# Volume per atom, density of states near the Fermi level and formation energy across crystals of four elements

The table holds calculated volume per atom, density of states near the Fermi level and formation energy for 10 crystals of four elements. All runs used PBEsol in the unnamed code.

| crystal | structure | volume per atom (Å³) | DOS within 0.2 eV of the Fermi level (states/eV per atom) | formation energy (eV/atom) |
|---|---|---|---|---|
| Au2PbSbP | Amm2 | 25.19 | 0.4 | 0.06 |
| LaZnNi2Si | I4mm | 16.36 | 0.8 | -0.54 |
| Sc2V2SiGe | P4mm | 16.35 | 1.0 | -0.67 |
| LaCrAsS | P4/nmm | 21.81 | 0.2 | -1.01 |
| HfTi2RuN4 | P4mm | 10.00 | 0.5 | -1.28 |
| In2CdSnO6 | P-6m2 | 13.73 | 0.1 | -1.34 |
| Cs2AgPdF6 | Fm-3m | 16.89 | 0.4 | -1.90 |
| Sr2TiRuO6 | I4/m | 11.81 | 0.3 | -2.59 |
| YbZrWO6 | P4mm | 13.59 | 0.7 | -2.87 |
| YbHfWO6 | P4mm | 13.50 | 0.7 | -2.89 |

In this table, the density of states near the Fermi level and the volume per atom show no clear relation. The density of states near the Fermi level is highest for Sc2V2SiGe and lowest for In2CdSnO6, at 1.0 states/eV per atom and 0.1 states/eV per atom respectively.